**Calculated effective electron mass and minimum direct gap of crystals that contain caesium**

Listed below are the effective electron mass and minimum direct gap of 6 crystals that contain caesium, as calculated with AM05 in VASP. These calculations start from structures that had already been relaxed with PBEsol. Of the listed quantities, only the mean atomic mass is not a calculated result, since the formula fixes it.

<table>
<tr><th>crystal</th><th>structure</th><th>mean atomic mass (u)</th><th>electron mass (mₑ)</th><th>minimum direct gap (eV)</th></tr>
<tr><td>Cs2Ba2BrCl5</td><td>Cmmm</td><td>80</td><td>0.46</td><td>4.669</td></tr>
<tr><td>Cs4TiSnCl12</td><td>P4/mmm</td><td>62</td><td>3.33</td><td>2.319</td></tr>
<tr><td>Cs2Ca2BrCl5</td><td>Cmmm</td><td>60</td><td>0.59</td><td>5.197</td></tr>
<tr><td>Cs2Ge2BrCl5</td><td>Cmmm</td><td>67</td><td>0.11</td><td>0.500</td></tr>
<tr><td>Cs2Sn2BrCl5</td><td>Cmmm</td><td>76</td><td>0.12</td><td>0.506</td></tr>
<tr><td>CsKSe</td><td>half-Heusler</td><td>84</td><td>0.34</td><td>2.502</td></tr>
</table>

At the top end of the minimum direct gap range stands Cs2Ca2BrCl5 with 5.197 eV. The bottom end is Cs2Ge2BrCl5 with 0.500 eV. On the whole, effective electron mass follows minimum direct gap: where the minimum direct gap is larger, the effective electron mass tends to be larger. Not every pair follows this. Cs2Ba2BrCl5 has a larger minimum direct gap than Cs4TiSnCl12, 4.669 eV against 2.319 eV, yet its effective electron mass is smaller: 0.46 mₑ against 3.33 mₑ. Whether every crystal listed here can actually be made is not something these calculations show, and some are known only on paper.